For this exercise we calculated the surface energy, electron affinity, mean nearest-neighbour distance and minimum direct gap of 10 films with (100) faces with PBE, using VASP 6.6.1, and collected the results in the table.

| crystal | crystal structure | film | surface energy (J/m²) | electron affinity (eV) | mean nearest-neighbour distance (Å) | minimum direct gap (eV) |
|---|---|---|---|---|---|---|
| MgSiO3(100) | C2/m | 18.8 Å | 0.12 | 3.336 | 1.7166 | 4.5 |
| NaAg4Br5(100) | C2/m | 6.0 Å | 0.16 | 4.662 | 2.6530 | 1.2 |
| In2SeS(100) | Pmn2_1 | 4.1 Å | 0.19 | 4.470 | 2.5531 | 1.3 |
| CaCdF4(100) | Pmmn | 3.9 Å | 0.45 | 3.395 | 2.2522 | 4.1 |
| BaLaGaO4(100) | I4mm | 4.0 Å | 0.65 | 1.755 | 2.1574 | 2.6 |
| AlIn2AsP2(100) | Imm2 | 6.2 Å | 0.66 | 4.629 | 2.4541 | 1.0 |
| Al2GaAs2N(100) | Imm2 | 5.7 Å | 0.67 | 4.552 | 2.0849 | 0.8 |
| TiO2(100) | C2/m | 11.7 Å | 0.68 | 4.722 | 1.8500 | 2.9 |
| MgTaNbO6(100) | P4_2nm | 4.8 Å | 0.84 | 4.915 | 1.8832 | 3.1 |
| MgTa2O6(100) | P4_2/mnm | 4.8 Å | 0.97 | 4.732 | 1.8935 | 3.4 |

Compare the surface energy with the electron affinity: where one is higher, the other is usually larger too. Compare BaLaGaO4(100) with NaAg4Br5(100). Although BaLaGaO4(100) has the higher surface energy of the two (0.65 J/m² against 0.16 J/m²), its electron affinity of 1.755 eV is smaller than the 4.662 eV of NaAg4Br5(100).

Compare BaLaGaO4(100) and AlIn2AsP2(100). The surface energy hardly differs (0.65 J/m² against 0.66 J/m²), while the electron affinity differs clearly (1.755 eV against 4.629 eV). No crystal in the table exceeds MgTa2O6(100) in surface energy (0.97 J/m²), and none falls below MgSiO3(100) (0.12 J/m²).